We start from a table of 6 crystals of space group P6_3/mmc. The columns give the minimum direct gaps, which were obtained from HSE06@PBE calculations run in GPAW. All crystal structures were first relaxed with rVV10, and the calculations were then done on those structures. Unlike the other columns, the mean atomic mass was not calculated with the method above but worked out from the formula.

```
crystal  minimum direct gap (eV)  mean atomic mass (u)
BN                          4.92                    12
AlN                         3.83                    20
GaN                         2.71                    42
GaP                         1.51                    50
WO2                         2.19                    72
WTe2                        1.41                   146
```

The minimum direct gap ranges from 1.41 eV for WTe2 up to 4.92 eV for BN. Now compare minimum direct gap with mean atomic mass. On the whole, the crystals with a larger minimum direct gap are the ones whose mean atomic mass is lower.

Compare WO2 and GaP. WO2 has the larger minimum direct gap, 2.19 eV against 1.51 eV. But its mean atomic mass, 72 u, is higher than the 50 u of GaP. A simple case is BN 4.92 eV, AlN 3.83 eV, GaN 2.71 eV. Moving down the group, the minimum direct gap decreases at every step. Among the crystals, 3 contain nitrogen. Their minimum direct gap averages 3.82 eV, and that of the other crystals averages 1.70 eV.